**Computed ionisation energy and band gap for films that contain cadmium**

Calculations with PBE+D3(BJ) in SIESTA provided the ionisation energy and band gap of the 10 films that contain cadmium listed here. All calculations start from structures relaxed with PBEsol.

| crystal | crystal structure | film | ionisation energy (eV) | band gap (eV) |
|---|---|---|---|---|
| MgCdSe2(110) | I-42d | 4.2 Å | 6.1 | 2.725 |
| Cd2AsBr(11-20) | P3m1 | 4.4 Å | 5.5 | 2.086 |
| Be2CdHgS4(11-20) | P3m1 | 9.3 Å | 5.4 | 1.800 |
| CdHg4Te4Se(11-20) | R3m | 4.6 Å | 5.1 | 1.796 |
| MgCd4Se5(100) | I-4m2 | 8.6 Å | 5.7 | 1.795 |
| HgCdTe2(11-20) | P3m1 | 6.9 Å | 5.2 | 1.794 |
| MgZn2CdO4(010) | Cm | 8.3 Å | 5.7 | 1.450 |
| CdSe(10-10) | wurtzite | 11.2 Å | 5.7 | 1.389 |
| ZnCdHg4Se6(010) | Cm | 12.8 Å | 5.5 | 0.785 |
| CdO(10-10) | wurtzite | 9.4 Å | 5.6 | 0.468 |

Within this set, knowing the band gap of a crystal says little about its ionisation energy. Among these crystals, the band gap is largest for MgCdSe2(110), at 2.725 eV, and smallest for CdO(10-10), at 0.468 eV.